We calculated the mean nearest-neighbour distance, work function and surface energy of 8 films that contain antimony with PBEsol, using Quantum ESPRESSO, and the results are listed below.

| crystal | crystal structure | film | mean nearest-neighbour distance (Å) | work function (eV) | surface energy (J/m²) |
|---|---|---|---|---|---|
| Al3SbAs2(010) | Imm2 | 6.2 Å | 2.4887 | 4.896 | 0.814 |
| GaNi2Sb(100) | Pmn2_1 | 5.5 Å | 2.3978 | 4.739 | 1.402 |
| In2Au3Sb(010) | C2/m | 7.9 Å | 2.8408 | 4.220 | 0.394 |
| Zr2GaSb(010) | Amm2 | 7.7 Å | 2.7776 | 3.982 | 1.851 |
| SbO2(001) | C2/c | 3.9 Å | 1.9420 | 6.072 | 0.924 |
| NbGeSb(100) | P4/nmm | 7.4 Å | 2.7029 | 4.390 | 1.675 |
| Mg4InSb(11-20) | R-3m | 7.1 Å | 2.8842 | 3.881 | 0.633 |
| ZnNiSb(110) | half-Heusler | 4.1 Å | 2.3999 | 4.593 | 1.061 |

Among these crystals, SbO2(001) has the largest work function (6.072 eV) and Mg4InSb(11-20) the smallest (3.881 eV). On the whole, a larger mean nearest-neighbour distance goes with a smaller work function in this table. Expect some exceptions. Not every pair follows this. For Al3SbAs2(010) the mean nearest-neighbour distance is 2.4887 Å and the work function is 4.896 eV. For GaNi2Sb(100) they are 2.3978 Å and 4.739 eV. So the larger mean nearest-neighbour distance here comes with the larger work function.